Calculations with SevenNet-0, run in SevenNet 0.13.0, provide the mean nearest-neighbour distance, bulk modulus and Young's modulus of the 15 crystals that contain hafnium below.

```json
[
  {"crystal": "Na8HfO6 (R-3)", "mean nearest-neighbour distance (Å)": 2.2461, "bulk modulus (GPa)": 61.3, "Young's modulus (GPa)": 71.2},
  {"crystal": "Hf4Ta2In5 (C2/c)", "mean nearest-neighbour distance (Å)": 2.9263, "bulk modulus (GPa)": 115.9, "Young's modulus (GPa)": 91.3},
  {"crystal": "Zr2HfNi3Sn3 (Imm2)", "mean nearest-neighbour distance (Å)": 2.6466, "bulk modulus (GPa)": 119.2, "Young's modulus (GPa)": 85.1},
  {"crystal": "SrCaHf2O6 (Amm2)", "mean nearest-neighbour distance (Å)": 2.1635, "bulk modulus (GPa)": 126.9, "Young's modulus (GPa)": 166.7},
  {"crystal": "Hf3AlC (Pm-3m)", "mean nearest-neighbour distance (Å)": 2.4295, "bulk modulus (GPa)": 130.1, "Young's modulus (GPa)": 121.6},
  {"crystal": "HfTiNb2Si8 (P2)", "mean nearest-neighbour distance (Å)": 2.5984, "bulk modulus (GPa)": 148.7, "Young's modulus (GPa)": 151.7},
  {"crystal": "Hf3Co3SiGe2 (P-6)", "mean nearest-neighbour distance (Å)": 2.5153, "bulk modulus (GPa)": 163.9, "Young's modulus (GPa)": 130.3},
  {"crystal": "BaSrHfTiO6 (Pmmm)", "mean nearest-neighbour distance (Å)": 2.1834, "bulk modulus (GPa)": 164.9, "Young's modulus (GPa)": 239.8},
  {"crystal": "BaSrHfTiO6 (F-43m)", "mean nearest-neighbour distance (Å)": 2.1801, "bulk modulus (GPa)": 165.6, "Young's modulus (GPa)": 238.2},
  {"crystal": "HfRhSi (P-62m)", "mean nearest-neighbour distance (Å)": 2.5824, "bulk modulus (GPa)": 180.6, "Young's modulus (GPa)": 120.4},
  {"crystal": "HfSi3C4 (P3m1)", "mean nearest-neighbour distance (Å)": 1.9121, "bulk modulus (GPa)": 206.5, "Young's modulus (GPa)": 185.9},
  {"crystal": "HfSiSn2O8 (Pmmm)", "mean nearest-neighbour distance (Å)": 1.9697, "bulk modulus (GPa)": 209.8, "Young's modulus (GPa)": 244.4},
  {"crystal": "Zr2HfN3 (C2/m)", "mean nearest-neighbour distance (Å)": 2.2712, "bulk modulus (GPa)": 268.4, "Young's modulus (GPa)": 263.7},
  {"crystal": "ZrHf3N4 (Cmmm)", "mean nearest-neighbour distance (Å)": 2.2612, "bulk modulus (GPa)": 274.8, "Young's modulus (GPa)": 252.3},
  {"crystal": "HfNbIr6 (Fm-3m)", "mean nearest-neighbour distance (Å)": 2.7884, "bulk modulus (GPa)": 296.4, "Young's modulus (GPa)": 169.3}
]
```

A higher bulk modulus generally goes along with a higher Young's modulus in this table, although the trend is not strict. One exception involves HfRhSi and SrCaHf2O6. The bulk modulus of HfRhSi (180.6 GPa) exceeds that of SrCaHf2O6 (126.9 GPa), while its Young's modulus (120.4 GPa) is lower than that of SrCaHf2O6 (166.7 GPa).

The tendency fails for HfNbIr6 and BaSrHfTiO6 (Pmmm) too. Here HfNbIr6 has the higher bulk modulus, 296.4 GPa against 164.9 GPa, but its Young's modulus (169.3 GPa) is lower than that of BaSrHfTiO6 (Pmmm) (239.8 GPa). Averaged over the 3 crystals that contain strontium, the Young's modulus is 214.9 GPa. The remaining crystals average 157.3 GPa.